Listed here are 11 point defects in crystals that contain arsenic together with their outward shift of the neighbours and maximum shift of a host atom, each value having been calculated at the PBE level in VASP 6.6.1.

| crystal | crystal structure | defect | mean outward shift of neighbours (Å) | max. shift of a host atom (Å) |
|---|---|---|---|---|
| Al5SbAs3P | R3m | As vacancy (site 1 of 3), cell of 29 atoms | -0.43 | 1.2 |
| Al2SbAs | R3m | As vacancy, cell of 27 atoms | -0.16 | 1.0 |
| AlGa4Sb3As2 | R3m | As vacancy (next to 1 Al and 3 Ga), cell of 29 atoms | -0.23 | 0.8 |
| AlGa3AsP3 | R3m | Al vacancy, cell of 31 atoms | -0.07 | 0.3 |
| CoAuAs2 | P-3m1 | As vacancy, cell of 35 atoms | 0.12 | 0.3 |
| Al3Ga3AsP5 | Cm | Al vacancy (next to 1 As and 3 P), cell of 23 atoms | -0.04 | 0.3 |
| Al2In2Sb3As | Pmm2 | As-on-Al antisite (next to 2 As and 2 Sb), cell of 32 atoms | 0.10 | 0.2 |
| Al2AsP | R3m | Al vacancy (next to 4 As), cell of 31 atoms | -0.02 | 0.2 |
| GaIn2As2P | P3m1 | P-on-Ga antisite, cell of 24 atoms | -0.03 | 0.2 |
| Ta2Nb2AsP3 | Cm | P vacancy (site 3 of 3), cell of 23 atoms | 0.02 | 0.1 |
| AlGa4As5 | R3m | Ga-on-As antisite (site 1 of 5), cell of 30 atoms | 0.00 | 0.1 |

As a rule, those crystals whose maximum shift of a host atom is larger have an outward shift of the neighbours that is smaller. Not every crystal fits. The As vacancy in CoAuAs2 has a larger maximum shift of a host atom than the Al vacancy in Al2AsP (0.3 Å against 0.2 Å), but a larger outward shift of the neighbours (0.12 Å against -0.02 Å). A mean outward shift of the neighbours of -0.18 Å is found for the 4 entries that contain antimony, against 0.00 Å for the rest of the table. Of all the entries, the As vacancy in CoAuAs2 shows the largest outward shift of the neighbours (0.12 Å) and the As vacancy in Al5SbAs3P the smallest (-0.43 Å).